**Calculated band gap and formation energy of crystals that contain scandium**

For 7 crystals that contain scandium, the table gives band gap and formation energy as calculated with PBE in VASP.

```
crystal        structure  band gap (eV)  formation energy (eV/atom)
YScAl2O6              R3          4.633                      −3.208
ScAlN2             P-3m1          0.316                      −1.486
ScGeSbS4           I-4m2          0.243                      −0.718
Na3Sc3Ag6AsP5         P3          0.000                      −0.547
NaScAg2As2         P-62m          0.000                      −0.535
Sc2AlGa             Cmmm          0.000                      −0.509
ScHf3Al2Ga2         C2/m          0.000                      −0.382
```

Of the crystals in the table, ScHf3Al2Ga2 has the highest formation energy, −0.382 eV/atom, and YScAl2O6 the lowest formation energy, −3.208 eV/atom. A tendency is clear: where the formation energy is higher, the band gap is mostly smaller.